Calculated minimum direct gap and mean nearest-neighbour distance of crystals of three elements

For 13 crystals of three elements, the minimum direct gap and mean nearest-neighbour distance given below were calculated with PBEsol, using GPAW. The mean atomic mass is determined by the formula and requires no calculation.

| crystal | minimum direct gap (eV) | mean nearest-neighbour distance (Å) | mean atomic mass (u) |
|---|---|---|---|
| La5YO9 (P3m1) | 3.8 | 2.3773 | 61.83 |
| CaZrO3 (I4/mcm) | 3.7 | 2.1454 | 35.86 |
| SrSnO2 (R3m) | 2.4 | 2.1981 | 59.58 |
| Li7NbAs4 (C2/c) | 1.5 | 2.5503 | 36.76 |
| BaGa2As2 (P2_1/c) | 1.3 | 2.6632 | 85.32 |
| KCaBi (P4/nmm) | 1.1 | 3.3157 | 96.05 |
| InTl2Br3 (Cmmm) | 1.1 | 3.3680 | 127.22 |
| InTlS2 (R-3m) | 1.0 | 2.7642 | 95.83 |
| ZnAg2O4 (I4_1/a) | 0.9 | 2.0034 | 49.30 |
| SiGe5C6 (P31m) | 0.5 | 1.7830 | 38.61 |
| Mg2PBr (R3m) | 0.3 | 2.4920 | 39.87 |
| BaCd2As2 (P-3m1) | 0.2 | 2.8340 | 102.40 |
| Cd2HgTe3 (I-4m2) | 0.2 | 2.8048 | 134.70 |

The mean nearest-neighbour distance ranges from 1.7830 Å for SiGe5C6 to 3.3680 Å for InTl2Br3. In general, the mean atomic mass is higher where the mean nearest-neighbour distance is larger. Contrary to this tendency, the mean atomic mass of Li7NbAs4 (36.76 u) is lower than that of SrSnO2 (59.58 u), even though the mean nearest-neighbour distance of Li7NbAs4 (2.5503 Å) is larger than that of SrSnO2 (2.1981 Å).